The effective electron mass, band gap and effective hole mass of crystals of four elements

The table below lists the effective electron mass, band gap and effective hole mass of 7 crystals of four elements, as calculated with PBEsol+U in Quantum ESPRESSO. The geometries were not relaxed with the method used here but beforehand with PBEsol. The mean atomic mass needs no calculation of this kind, since it follows from the formula alone.

<table>
<tr><th>crystal</th><th>structure</th><th>electron mass (mₑ)</th><th>band gap (eV)</th><th>hole mass (mₑ)</th><th>mean atomic mass (u)</th></tr>
<tr><td>CuTeCN</td><td>R3m</td><td>0.68</td><td>1.56</td><td>0.3</td><td>54.29</td></tr>
<tr><td>ZnPbSeS</td><td>P3m1</td><td>0.41</td><td>0.63</td><td>0.5</td><td>95.90</td></tr>
<tr><td>MgZn2CdO4</td><td>Ima2</td><td>0.20</td><td>1.01</td><td>0.7</td><td>41.43</td></tr>
<tr><td>CuPb2BrO2</td><td>R-3m</td><td>0.56</td><td>1.89</td><td>1.0</td><td>98.31</td></tr>
<tr><td>Mg2TiSnO6</td><td>R3</td><td>0.65</td><td>3.33</td><td>1.8</td><td>31.12</td></tr>
<tr><td>Mg4SiGeO8</td><td>F-43m</td><td>0.36</td><td>3.91</td><td>2.1</td><td>23.28</td></tr>
<tr><td>Na3Co3GeO8</td><td>P2/m</td><td>1.04</td><td>2.38</td><td>3.1</td><td>29.76</td></tr>
</table>

There is a tendency for band gap and effective hole mass to go together: a larger band gap generally comes with a larger effective hole mass. Not every pair fits, however. For CuTeCN and ZnPbSeS the band gap is 1.56 eV and 0.63 eV, and the effective hole mass is 0.3 mₑ and 0.5 mₑ, so the larger band gap here goes with the smaller effective hole mass. Among the crystals listed, 3 contain magnesium. Their band gap averages 2.75 eV, compared with 1.61 eV for the others. Looking down the column for band gap, we find the largest value for Mg4SiGeO8 (3.91 eV) and the smallest for ZnPbSeS (0.63 eV).